The table lists formation energy, effective electron mass and minimum optical phonon frequency for 11 crystals of space group P3m1, calculated with PBEsol in GPAW 26.7.0.

```
crystal    formation energy (eV/atom)  electron mass (mₑ)  min. optical phonon at Γ (cm⁻¹)
La2LuYO6                        -3.48                1.01                             63.6
YAlO3                           -3.07                0.38                            140.4
AlBN2                           -1.01                0.49                            153.5
CaZnHgS3                        -0.90                0.13                             19.2
BaBeSe2                         -0.87                0.22                             31.5
MgCdHgS3                        -0.76                0.11                             29.4
AlBAsN                          -0.58                0.26                            129.4
BeHgS2                          -0.52                0.14                             59.6
Al2InAsP2                       -0.40                0.34                             57.9
CuAgBrCl                        -0.37                0.14                             24.2
AlInAs2                         -0.12                0.05                             50.7
```

Minimum optical phonon frequency ranges from 19.2 cm⁻¹ for CaZnHgS3 to 153.5 cm⁻¹ for AlBN2. Crystals with a higher minimum optical phonon frequency mostly have a larger effective electron mass as well. AlInAs2 and CuAgBrCl deviate from this tendency. AlInAs2 has the higher minimum optical phonon frequency of the two (50.7 cm⁻¹ against 24.2 cm⁻¹), yet its effective electron mass is smaller than that of CuAgBrCl (0.05 mₑ against 0.14 mₑ). The comparison of YAlO3 with La2LuYO6 gives a further deviation. Although the minimum optical phonon frequency of YAlO3 is higher (140.4 cm⁻¹ against 63.6 cm⁻¹), the effective electron mass of YAlO3 is smaller (0.38 mₑ against 1.01 mₑ).